For 9 crystals that contain hafnium, we report the formation energy and density of states near the Fermi level as obtained from calculations with PBEsol, run in VASP. The column with the mean atomic mass is taken from the formula of each crystal rather than from the calculations. Calculations of this kind do not show whether all of these crystals can actually be made, and some of them exist only on paper.

| crystal | mean atomic mass (u) | formation energy (eV/atom) | DOS within 0.2 eV of the Fermi level (states/eV per atom) |
|---|---|---|---|
| Hf2V2CN3 (C2/m) | 64 | −1.32 | 0.50 |
| Hf4VC5 (R-3m) | 82 | −0.88 | 0.29 |
| HfNbB2 (R-3m) | 73 | −0.57 | 0.37 |
| HfNb3WC5 (R3m) | 70 | −0.57 | 0.31 |
| HfAlCu2 (Heusler) | 83 | −0.35 | 0.30 |
| ZrHf2TaN4 (Cmmm) | 86 | −1.77 | 0.34 |
| BaHf3O6 (P4/mmm) | 77 | −2.81 | 0.50 |
| RbHf2PCl6 (P4/mmm) | 69 | −0.96 | 1.09 |
| HfV4CN4 (R3m) | 45 | −1.17 | 0.67 |

Among the crystals listed, the highest density of states near the Fermi level belongs to RbHf2PCl6 (1.09 states/eV per atom) and the lowest density of states near the Fermi level to Hf4VC5 (0.29 states/eV per atom). A higher mean atomic mass mostly goes together with a lower density of states near the Fermi level in this set, with some exceptions. Set against Hf4VC5, ZrHf2TaN4 breaks the pattern: with 86 u its mean atomic mass is higher than the 82 u of Hf4VC5, but with 0.34 states/eV per atom its density of states near the Fermi level is higher than the 0.29 states/eV per atom of Hf4VC5. In addition, the data set shows BaHf3O6 with a higher mean atomic mass than HfNb3WC5 (77 u and 70 u, respectively), and BaHf3O6 still ends up with a higher density of states near the Fermi level, 0.50 states/eV per atom as opposed to 0.31 states/eV per atom. With mean atomic masses of 70 u and 69 u, HfNb3WC5 and RbHf2PCl6 are almost alike in this respect, yet their densities of states near the Fermi level differ clearly, at 0.31 states/eV per atom and 1.09 states/eV per atom.